## Calculated change in volume per atom and distance to the site's neighbours for tungsten-doped crystals that contain carbon

The rows hold 6 tungsten-doped crystals that contain carbon. Their change in volume per atom and distance to the site's neighbours are calculated values, obtained with r2SCAN in the unnamed plane-wave code.

| crystal | crystal structure | defect | change in volume (%) | mean distance to neighbours (Å) |
|---|---|---|---|---|
| Zr5Al2C3 | R-3m | W-doped, cell of 30 atoms | −2.4 | 2.14 |
| ZrNb3C4 | R-3m | W-doped, cell of 32 atoms | −1.5 | 2.23 |
| Ti7TaC4 | R3m | W-doped, cell of 48 atoms | −0.7 | 2.09 |
| TiTaNb2C4 | P2/m | W-doped, cell of 32 atoms | −0.5 | 2.19 |
| HfMoSi2C4 | P3m1 | W-doped, cell of 32 atoms | 0.0 | 2.03 |
| SiC | zinc blende | W-doped, cell of 54 atoms | 1.4 | 2.02 |

The largest change in volume per atom belongs to W-doped SiC (1.4 %), and the smallest change in volume per atom to W-doped Zr5Al2C3 (−2.4 %). Sort the rows by change in volume per atom, and the distance to the site's neighbours mostly falls. W-doped ZrNb3C4 and W-doped Zr5Al2C3 go against this. W-doped ZrNb3C4 has the larger change in volume per atom (−1.5 % against −2.4 %) but the larger distance to the site's neighbours (2.23 Å against 2.14 Å).